Here are 15 crystals of space group Cm, each with its volume per atom, density, minimum direct gap and effective electron mass. The numbers come from calculations with r2SCAN+D3(BJ), run in VASP 6.6.1.

```json
[
  {"crystal": "In4Te2SeS", "volume per atom (Å³)": 31.92, "density (g/cm³)": 5.4, "minimum direct gap (eV)": 0.569, "electron mass (mₑ)": 0.1},
  {"crystal": "In8Te2Se3S3", "volume per atom (Å³)": 30.04, "density (g/cm³)": 5.2, "minimum direct gap (eV)": 0.826, "electron mass (mₑ)": 0.1},
  {"crystal": "GaB4As2N3", "volume per atom (Å³)": 13.52, "density (g/cm³)": 3.7, "minimum direct gap (eV)": 1.772, "electron mass (mₑ)": 0.5},
  {"crystal": "W4Se7S", "volume per atom (Å³)": 20.28, "density (g/cm³)": 9.0, "minimum direct gap (eV)": 1.559, "electron mass (mₑ)": 0.5},
  {"crystal": "Mo4Se7S", "volume per atom (Å³)": 20.15, "density (g/cm³)": 6.7, "minimum direct gap (eV)": 1.485, "electron mass (mₑ)": 0.6},
  {"crystal": "GaAlN2", "volume per atom (Å³)": 10.81, "density (g/cm³)": 4.8, "minimum direct gap (eV)": 3.600, "electron mass (mₑ)": 0.3},
  {"crystal": "W3TeSe2S3", "volume per atom (Å³)": 20.06, "density (g/cm³)": 8.6, "minimum direct gap (eV)": 1.178, "electron mass (mₑ)": 0.6},
  {"crystal": "Y2Bi2Te3Se3", "volume per atom (Å³)": 31.36, "density (g/cm³)": 6.4, "minimum direct gap (eV)": 1.270, "electron mass (mₑ)": 0.3},
  {"crystal": "Sb4Te4SeS", "volume per atom (Å³)": 30.13, "density (g/cm³)": 6.1, "minimum direct gap (eV)": 0.563, "electron mass (mₑ)": 0.1},
  {"crystal": "GaAlAs2", "volume per atom (Å³)": 22.51, "density (g/cm³)": 4.5, "minimum direct gap (eV)": 1.499, "electron mass (mₑ)": 0.1},
  {"crystal": "ZnCdBr2Cl2", "volume per atom (Å³)": 24.97, "density (g/cm³)": 4.5, "minimum direct gap (eV)": 3.977, "electron mass (mₑ)": 0.3},
  {"crystal": "Mo2TeSe2S", "volume per atom (Å³)": 20.94, "density (g/cm³)": 6.7, "minimum direct gap (eV)": 0.793, "electron mass (mₑ)": 0.6},
  {"crystal": "GaAlSb2", "volume per atom (Å³)": 28.78, "density (g/cm³)": 4.9, "minimum direct gap (eV)": 0.761, "electron mass (mₑ)": 0.1},
  {"crystal": "BiSbSe3", "volume per atom (Å³)": 28.08, "density (g/cm³)": 6.7, "minimum direct gap (eV)": 0.405, "electron mass (mₑ)": 0.1},
  {"crystal": "MgSn5O6", "volume per atom (Å³)": 16.98, "density (g/cm³)": 5.8, "minimum direct gap (eV)": 1.515, "electron mass (mₑ)": 0.3}
]
```

ZnCdBr2Cl2 has the largest minimum direct gap in the table. The smallest belongs to BiSbSe3. Look down the table, and a pattern appears. A larger volume per atom generally goes with a smaller minimum direct gap.

ZnCdBr2Cl2 and W3TeSe2S3 break the pattern. The volume per atom of ZnCdBr2Cl2, 24.97 Å³, is larger than the 20.06 Å³ of W3TeSe2S3. Even so, its minimum direct gap is larger: 3.977 eV against 1.178 eV. A similar case involves Y2Bi2Te3Se3 and BiSbSe3. Here Y2Bi2Te3Se3 has the larger volume per atom of the two, 31.36 Å³ compared with 28.08 Å³. But its minimum direct gap, 1.270 eV, is larger than the 0.405 eV found for BiSbSe3. Split the table in two. The 9 crystals that contain selenium average 0.961 eV in minimum direct gap, and the remaining ones average 2.187 eV. Whether all of these crystals can be made is a question these calculations leave open. Some exist only on paper.